Ran 7 point defects in crystals that contain sodium in SIESTA with PBEsol. The table lists the resulting defect formation energy and density of states near the Fermi level.

```
crystal      crystal structure                                                                      defect  defect formation energy (eV)  DOS within 0.4 eV of the Fermi level (states/eV per atom)
NaFeAs                  P4/nmm                                            H interstitial, cell of 25 atoms                           0.1                                                      0.530
NaAlSi                  P4/nmm  H interstitial, +0.75% biaxial strain in the (001) plane, cell of 25 atoms                           0.4                                                      0.173
Na4AuPd3Pb4               C222                                                Na vacancy, cell of 23 atoms                           0.9                                                      0.380
KBaNa4                   P-6m2                                                Ba vacancy, cell of 35 atoms                           1.0                                                      0.669
Na2Au                   I4/mcm                                                Na vacancy, cell of 23 atoms                           1.0                                                      0.302
Na3In2Ag                 Fd-3m                                                In vacancy, cell of 23 atoms                           1.2                                                      0.377
NaZn13                   Fm-3c                                 Zn vacancy (12-fold site), cell of 27 atoms                           1.2                                                      0.228
```

Checked defect formation energy against density of states near the Fermi level. No clear relation in this set.